Using MACE at the MACE-MPA-0+D3(BJ) level, we calculated the volume per atom and density of 19 crystals of four elements. The values are listed below. Unlike the other columns, the mean atomic mass was not calculated. It is fixed by the formula of each crystal.

| crystal | mean atomic mass (u) | volume per atom (Å³) | density (g/cm³) |
|---|---|---|---|
| ZrHfPb2O6 (Pm) | 78.0 | 14.654 | 8.840 |
| ScBiTeO2 (I4mm) | 82.7 | 17.924 | 7.662 |
| CsLiTa2O6 (Fm-3m) | 59.8 | 13.180 | 7.531 |
| Mo2TeSe2S (Cm) | 84.9 | 20.647 | 6.830 |
| BiSbTe2S (R3m) | 123.6 | 30.063 | 6.827 |
| Zn2Ga2CdO6 (R3m) | 43.5 | 12.027 | 6.008 |
| Na2TaNbO6 (R-3) | 41.6 | 12.045 | 5.733 |
| BaSrZr2O6 (Cmmm) | 50.3 | 14.724 | 5.677 |
| Sc2AlInN4 (Pmmm) | 36.0 | 10.949 | 5.455 |
| Ga8Te3Se3S2 (P3m1) | 77.6 | 25.891 | 4.977 |
| GaIn3AsP3 (Pm) | 72.8 | 25.142 | 4.805 |
| Al2CdSiO6 (P-3m1) | 29.0 | 10.755 | 4.484 |
| Al2GaBN4 (Pm) | 23.8 | 9.460 | 4.180 |
| Sr2Ca2As2O (I4/mmm) | 60.2 | 25.469 | 3.924 |
| Al2Ga2InP5 (Pm) | 46.3 | 21.300 | 3.610 |
| Al4TeSe2S (P31m) | 53.2 | 25.314 | 3.489 |
| Mg2Zn2SeS3 (Cm) | 44.3 | 21.745 | 3.384 |
| MgAl2Se2S2 (R-3m) | 42.9 | 22.182 | 3.212 |
| KBH8O7 (P-1) | 10.0 | 9.689 | 1.714 |

- The volume per atom and the mean atomic mass broadly move together. A crystal with a larger volume per atom will usually have a higher mean atomic mass, though not always.
- Al4TeSe2S and ScBiTeO2 go against this tendency. The volume per atom is larger for Al4TeSe2S (25.314 Å³) than for ScBiTeO2 (17.924 Å³), whereas the mean atomic mass of Al4TeSe2S, 53.2 u, is lower than that of ScBiTeO2, 82.7 u.
- MgAl2Se2S2 likewise does not follow the trend when set against ZrHfPb2O6. Its volume per atom is larger (22.182 Å³ versus 14.654 Å³), whereas its mean atomic mass is lower (42.9 u versus 78.0 u).